Computed Fermi velocity, density of states near the Fermi level and maximum zone-centre phonon frequency without LO shift for crystals of space group Fd-3m

Here we summarize r2SCAN calculations in GPAW of the Fermi velocity, density of states near the Fermi level and maximum zone-centre phonon frequency without LO shift for 7 crystals of space group Fd-3m.

```
crystal	mean Fermi velocity (×10⁵ m/s)	DOS within 0.2 eV of the Fermi level (states/eV per atom)	max. phonon at Γ, no LO shift (cm⁻¹)
LiAl	5.30	0.138	363.6
LiCd	10.88	0.313	329.7
MgZn	11.29	0.309	287.0
ZnAu	14.99	0.235	138.2
ZnCd	15.79	0.337	119.4
LiZn	10.65	0.292	405.9
LiPb	6.52	0.393	201.2
```

The maximum zone-centre phonon frequency without LO shift spans from 119.4 cm⁻¹ for ZnCd to 405.9 cm⁻¹ for LiZn. The maximum zone-centre phonon frequency without LO shift and the Fermi velocity tend to move in opposite directions, so a higher maximum zone-centre phonon frequency without LO shift usually comes with a lower Fermi velocity. One exception is LiCd, with a maximum zone-centre phonon frequency without LO shift of 329.7 cm⁻¹ and a Fermi velocity of 10.88 ×10⁵ m/s, compared with LiPb, with a maximum zone-centre phonon frequency without LO shift of 201.2 cm⁻¹ and a Fermi velocity of 6.52 ×10⁵ m/s. Its maximum zone-centre phonon frequency without LO shift is higher, but its Fermi velocity is higher. Averaged over the 4 crystals that contain lithium, the maximum zone-centre phonon frequency without LO shift is 325.1 cm⁻¹. For the rest of the table it is 181.5 cm⁻¹.